This table holds calculated electron affinity, ionisation energy, energy above the bulk and mean nearest-neighbour distance for 11 sheets that contain selenium. The method was rev-vdW-DF2, and the program was VASP.

```
crystal              form  electron affinity (eV)  ionisation energy (eV)  energy above the bulk (J/m²)  mean nearest-neighbour distance (Å)
CdPSe3       single layer                     4.5                    5.79                          0.29                                2.340
PtSnP2Se6        2 layers                     4.7                    5.55                          0.26                                2.303
ZrSe2            4 layers                     5.5                    5.71                          0.36                                2.697
BiSbTeSe2        2 layers                     5.0                    5.56                          0.36                                2.923
GaIn3Se3S    single layer                     4.8                    6.20                          0.25                                2.559
ZrHf2TiSe8       2 layers                     5.5                    5.54                          0.35                                2.612
Sn2TeSe          2 layers                     3.8                    4.42                          0.47                                2.836
Zr2HfTiSe8   single layer                     5.5                    5.55                          0.35                                2.633
Ga2Se5       single layer                     4.2                    5.55                          0.29                                2.445
Bi2Sb2Te5Se      3 layers                     4.9                    5.10                          0.33                                3.044
MgIn2Se4     single layer                     4.8                    5.49                          0.25                                2.596
```

Where the mean nearest-neighbour distance is larger, the energy above the bulk is mostly higher too. The tendency fails for Bi2Sb2Te5Se and ZrSe2: mean nearest-neighbour distance 3.044 Å against 2.697 Å, energy above the bulk 0.33 J/m² against 0.36 J/m². The crystal with the larger mean nearest-neighbour distance, Bi2Sb2Te5Se, has the lower energy above the bulk.